We calculated elastic constant C12, elastic constant C13 and maximum zone-centre phonon frequency without LO shift for 10 crystals that contain copper. The method was PET-OMAD-S and the program was UPET. The results are collected in the table below.

\begin{tabular}{lrrrr}
\hline
crystal & structure & C12 (GPa) & C13 (GPa) & max. phonon at Γ, no LO shift (cm⁻¹) \\
\hline
CuAsN2 & I-42d & 149.71 & 127.7 & 694.4 \\
Sc2CuGeN4 & P-6m2 & 210.90 & 135.4 & 613.8 \\
Al4CuRh & I422 & 133.97 & 77.8 & 344.9 \\
Al2CuPt & P-6m2 & 101.96 & 93.2 & 343.5 \\
Al2CuRu3 & P-3m1 & 150.81 & 115.0 & 341.7 \\
Cu2As & P4/nmm & 82.79 & 94.8 & 234.1 \\
CuAu2Sn3 & R-3c & 77.56 & 60.0 & 206.3 \\
CuAuSb2 & P-3m1 & 77.12 & 69.5 & 194.6 \\
In4CuAg & I422 & 49.95 & 53.9 & 180.5 \\
Cu2AuI3 & P3m1 & 36.93 & 37.0 & 162.1 \\
\hline
\end{tabular}

- The highest maximum zone-centre phonon frequency without LO shift in this set belongs to CuAsN2, and the lowest maximum zone-centre phonon frequency without LO shift belongs to Cu2AuI3. Their values are 694.4 cm⁻¹ and 162.1 cm⁻¹.
- Compare the columns for elastic constant C12 and maximum zone-centre phonon frequency without LO shift. Where the elastic constant C12 is higher, the maximum zone-centre phonon frequency without LO shift is mostly higher too.
- The tendency does not hold everywhere. Take Al2CuRu3 and Al4CuRh. The elastic constant C12 of Al2CuRu3 is 150.81 GPa and that of Al4CuRh is 133.97 GPa, so Al2CuRu3 has the higher elastic constant C12. Even so, the maximum zone-centre phonon frequency without LO shift of Al2CuRu3 is lower than that of Al4CuRh, 341.7 cm⁻¹ compared with 344.9 cm⁻¹.
- Averaged over the 3 crystals that contain gold, the maximum zone-centre phonon frequency without LO shift is 187.7 cm⁻¹. Averaged over all other crystals, it is 393.3 cm⁻¹.
- CuAsN2 and Al2CuRu3 have nearly the same elastic constant C12, 149.71 GPa and 150.81 GPa. Their values of maximum zone-centre phonon frequency without LO shift, however, differ clearly: 694.4 cm⁻¹ against 341.7 cm⁻¹.